**Crystals of space group P2_1/c that contain nitrogen: lattice parameter c, lattice parameter b and volume per atom**

The table lists the lattice parameter c, lattice parameter b and volume per atom of 8 crystals of space group P2_1/c that contain nitrogen. All values were calculated with PBEsol in Quantum ESPRESSO.

```
crystal    c (Å)  b (Å)  volume per atom (Å³)
TaNO       5.166   5.02                10.520
LiScN2F2   5.487   5.03                11.531
ZnGeN2     5.471   6.37                11.926
LiScN2Cl2  7.062   6.42                19.384
LiScBr2N2  7.454   7.04                22.548
SrSiN2     5.508   7.25                13.635
SrVN2      5.573   7.29                14.514
LiScI2N2   8.020   7.80                27.038
```

The lattice parameter c is largest for LiScI2N2 (8.020 Å) and smallest for TaNO (5.166 Å). On the whole, the volume per atom and the lattice parameter c rise together, though not in every case.

ZnGeN2 and LiScN2F2 go against this. ZnGeN2 has the larger volume per atom (11.926 Å³ against 11.531 Å³), yet its lattice parameter c is smaller (5.471 Å against 5.487 Å). The 4 crystals that contain scandium have a mean lattice parameter c of 7.006 Å, the rest one of 5.429 Å.